### Crystals of space group Pm-3m, calculated density of states near the Fermi level and linear thermal expansion coefficient at 300 K

Listed below are the density of states near the Fermi level and linear thermal expansion coefficient at 300 K of 11 crystals of space group Pm-3m. All values were obtained from calculations with PBEsol in VASP 6.6.1.

| crystal | DOS within 0.2 eV of the Fermi level (states/eV per atom) | linear thermal expansion at 300 K (×10⁻⁶/K) |
|---|---|---|
| LaRh3B | 0.73 | 8.14 |
| Sc3GaO | 0.58 | 10.50 |
| LaB6 | 0.13 | 5.08 |
| HfTa3C4 | 0.28 | 5.17 |
| Ti3InN4 | 0.46 | 9.06 |
| Ca3GeN | 0.74 | 12.38 |
| Y3SnC | 0.43 | 8.38 |
| NbO | 0.37 | 4.96 |
| Ti3AlB | 0.59 | 6.39 |
| Lu3PbC | 0.42 | 9.16 |
| ZnNi3C | 0.82 | 9.22 |

For most entries, a higher density of states near the Fermi level is accompanied by a larger linear thermal expansion coefficient at 300 K. This does not hold for Ti3AlB and Lu3PbC. The density of states near the Fermi level of Ti3AlB is higher (0.59 states/eV per atom against 0.42 states/eV per atom), but its linear thermal expansion coefficient at 300 K is smaller (6.39 ×10⁻⁶/K against 9.16 ×10⁻⁶/K). A further exception is given by LaRh3B and Sc3GaO. The higher density of states near the Fermi level is found for LaRh3B (0.73 states/eV per atom against 0.58 states/eV per atom), yet its linear thermal expansion coefficient at 300 K (8.14 ×10⁻⁶/K) is smaller than that of Sc3GaO (10.50 ×10⁻⁶/K). Of the crystals listed, Ca3GeN has the largest linear thermal expansion coefficient at 300 K, at 12.38 ×10⁻⁶/K, and NbO the smallest, at 4.96 ×10⁻⁶/K.